Elastic constant C12 and Young's modulus computed for crystals with the rock-salt structure

Listed below are 10 crystals with the rock-salt structure with their elastic constant C12 and Young's modulus, as calculated with PET-OMAD-S in UPET 0.3.1.

```
crystal,C12 (GPa),Young's modulus (GPa)
TlBr,8.20,18.24
AlN,158.48,514.39
SnSb,18.68,69.89
ZnS,56.36,123.87
BaSe,13.88,52.54
SnP,29.45,109.69
TlI,2.82,16.30
TlCl,9.03,16.78
BN,266.87,821.84
TaGe,49.77,132.71
```

The table showed a tendency for crystals of higher elastic constant C12 to have a higher Young's modulus. Not every crystal followed this tendency. ZnS, with an elastic constant C12 of 56.36 GPa, had a higher elastic constant C12 than TaGe (49.77 GPa), yet its Young's modulus of 123.87 GPa was lower than the 132.71 GPa of TaGe.